Table of bulk modulus, volume per atom and Poisson's ratio for crystals of space group P2_1

This table holds 12 crystals of space group P2_1. Its columns give the bulk modulus, volume per atom and Poisson's ratio. All values came from PET-OMat-S calculations in UPET 0.3.1.

| crystal | bulk modulus (GPa) | volume per atom (Å³) | Poisson's ratio |
|---|---|---|---|
| WTeO6 | 123.2 | 13.594 | 0.168 |
| Mn2AlP | 127.9 | 12.160 | 0.210 |
| CrWO6 | 80.5 | 13.450 | 0.236 |
| CrCoGe2 | 140.1 | 13.189 | 0.276 |
| TiMnSi2 | 138.2 | 13.366 | 0.278 |
| AgBiP2Se6 | 13.6 | 29.476 | 0.294 |
| RuMoGe2 | 173.5 | 15.144 | 0.307 |
| HfNbO4 | 203.8 | 11.517 | 0.313 |
| AlInAg2Se4 | 40.7 | 27.519 | 0.355 |
| CoPdGe2 | 105.9 | 14.329 | 0.361 |
| CuAgPdSn | 105.6 | 16.716 | 0.376 |
| Ni2SiGe | 144.0 | 12.333 | 0.395 |

Of all the crystals, AgBiP2Se6 reached the largest volume per atom: 29.476 Å³. HfNbO4 had the smallest volume per atom: 11.517 Å³. A higher bulk modulus generally went with a smaller volume per atom. This was a tendency, not a strict rule. The tendency failed for RuMoGe2 and Mn2AlP. RuMoGe2 had a higher bulk modulus (173.5 GPa against 127.9 GPa). But its volume per atom of 15.144 Å³ was larger than the 12.160 Å³ of Mn2AlP. The same happened with CoPdGe2 and CrWO6. CoPdGe2 had a higher bulk modulus (105.9 GPa for CoPdGe2, 80.5 GPa for CrWO6). But its volume per atom was larger, at 14.329 Å³ compared with 13.450 Å³. The mean volume per atom was 24.570 Å³ for the 3 crystals that contain silver. It was 13.231 Å³ for all other crystals.